The table lists the maximum shift of a host atom, defect formation energy and outward shift of the neighbours of 9 sulfur vacancies, calculated with PBE+D3(BJ) in VASP 6.6.1.

| crystal | crystal structure | defect | max. shift of a host atom (Å) | defect formation energy (eV) | mean outward shift of neighbours (Å) |
|---|---|---|---|---|---|
| InSb3S6 | R3m | S vacancy (site 2 of 6), cell of 29 atoms | 0.19 | 1.641 | -0.2 |
| TaMo3Te3S5 | Pm | S vacancy (site 4 of 5), cell of 23 atoms | 0.24 | 3.065 | -0.1 |
| W2TeS3 | P3m1 | S vacancy (site 2 of 3), cell of 23 atoms | 0.09 | 3.588 | -0.1 |
| Ti2Sn2TeS7 | Pm | S vacancy (site 7 of 7), cell of 23 atoms | 0.78 | 1.792 | 0.0 |
| ZrSnSeS3 | P3m1 | S vacancy (site 1 of 3), cell of 23 atoms | 0.67 | 1.846 | 0.0 |
| Sn4Se3S5 | Cm | S vacancy (site 5 of 5), cell of 23 atoms | 0.71 | 1.702 | 0.0 |
| ZrHf3Se3S5 | Pm | S vacancy (site 2 of 5), cell of 23 atoms | 0.07 | 4.293 | 0.1 |
| ZrHfSe3S | P3m1 | S vacancy, cell of 23 atoms | 0.07 | 3.934 | 0.1 |
| TiSnS4 | P-3m1 | S vacancy (next to 3 Ti), −1.2% biaxial strain in the (0001) plane, cell of 23 atoms | 0.26 | 2.695 | 0.3 |

The calculated defect formation energy was highest for the S vacancy in ZrHf3Se3S5 (4.293 eV) and lowest for the S vacancy in InSb3S6 (1.641 eV). A higher defect formation energy generally went together with a smaller maximum shift of a host atom. The S vacancy in ZrSnSeS3 and the S vacancy in InSb3S6 did not follow this tendency. The S vacancy in ZrSnSeS3 had the higher defect formation energy of the two (1.846 eV against 1.641 eV), but its maximum shift of a host atom of 0.67 Å was larger than the 0.19 Å of the S vacancy in InSb3S6. The 4 crystals that contain tin had a mean defect formation energy of 2.009 eV, the others one of 3.304 eV.

The defects were neutral, and their energies were for atoms exchanged with the pure elements.